### Calculated density of states near the Fermi level and change in volume per atom of point defects in crystals that contain antimony

Calculated values of density of states near the Fermi level and change in volume per atom are given below for 6 point defects in crystals that contain antimony. All calculations were performed with r2SCAN+rVV10 in the unnamed code.

| crystal | crystal structure | defect | DOS within 0.4 eV of the Fermi level (states/eV per atom) | change in volume (%) |
|---|---|---|---|---|
| Ti2SbP | P6_3/mmc | 25% Cd | 0.55 | 0.40 |
| Ge2Sb2Te5 | P-3m1 | Ir-doped, cell of 36 atoms | 0.30 | -2.60 |
| Sb | R-3m | Au-doped, cell of 32 atoms | 0.29 | -2.34 |
| Ge2SnSb2Te6 | R3m | Cu-doped, cell of 33 atoms | 0.16 | -0.64 |
| ScGeSbTe4 | R3m | Hg-doped, cell of 28 atoms | 0.13 | -0.46 |
| Ge3Sb2Se6 | R3m | Cd-doped, cell of 33 atoms | 0.11 | -0.74 |

At the top of the range in change in volume per atom stands Ti2SbP with 25% Cd with 0.40 %. At the bottom stands Ir-doped Ge2Sb2Te5 with -2.60 %. No clear relation between the density of states near the Fermi level and the change in volume per atom is seen in this table.